# Calculated formation energies of crystals of four elements

Below are 11 crystals of four elements with their formation energies. The values come from PBEsol calculations in VASP. The mean atomic mass is not a calculated result. It follows from the formula.

| crystal | structure | formation energy (eV/atom) | mean atomic mass (u) |
|---|---|---|---|
| Ge2BiSbSe5 | Cm | −0.24 | 96.76 |
| In2Pt10AsP | Pmmm | −0.40 | 163.31 |
| NbMnCo3Cu3 | P-4m2 | 0.03 | 64.41 |
| TaNbRuO6 | C2/m | −2.26 | 52.32 |
| Li2VNiS4 | C2/m | −0.92 | 31.47 |
| LiLaMo2O8 | I-4 | −2.49 | 38.81 |
| AlGa7Sb3As5 | Cm | −0.22 | 78.43 |
| LiMn3CrO8 | P-1 | −1.85 | 27.06 |
| Ti4ZnAs4Se | I4/mmm | −0.51 | 63.55 |
| Sr3ZrSn2O9 | Cmmm | −2.67 | 49.03 |
| Ca2ZrTiO6 | Pmm2 | −3.25 | 31.52 |

NbMnCo3Cu3 has the highest formation energy in the table (0.03 eV/atom) and Ca2ZrTiO6 the lowest (−3.25 eV/atom). On the whole, the formation energy is higher where the mean atomic mass is higher. Compare In2Pt10AsP with NbMnCo3Cu3: the mean atomic mass is 163.31 u and 64.41 u respectively, so In2Pt10AsP has the higher mean atomic mass, yet its formation energy is lower (−0.40 eV/atom against 0.03 eV/atom). Crystals that contain oxygen (5 of them) have an average formation energy of −2.50 eV/atom, and the others one of −0.38 eV/atom.